### Table of density and band gap for crystals of space group P4/mmm that contain hydrogen

We calculate the density and band gap of 6 crystals of space group P4/mmm that contain hydrogen. We use AM05 and run the calculations in SIESTA 5.4.2. The table below shows the results. The column of mean atomic mass needs no calculation. The formula determines it.

| crystal | density (g/cm³) | mean atomic mass (u) | band gap (eV) |
|---|---|---|---|
| SrMgH4 | 2.577 | 19 | 0.00 |
| K2FeCuH6 | 3.127 | 20 | 0.00 |
| SrZnH4 | 3.793 | 26 | 0.00 |
| RbKH2 | 2.058 | 32 | 2.77 |
| BaSrH4 | 3.393 | 38 | 0.69 |
| K2HI | 2.213 | 52 | 2.96 |

The table shows a trend. The band gap is usually larger in crystals whose mean atomic mass is higher. RbKH2 has a mean atomic mass of 32 u and a band gap of 2.77 eV. BaSrH4 has a higher mean atomic mass, 38 u. Its band gap, 0.69 eV, is nonetheless smaller. This pair goes against the trend. The 3 crystals that contain potassium have a mean band gap of 1.91 eV. The others have a mean of 0.23 eV. Measured band gaps are usually larger than those calculated with AM05.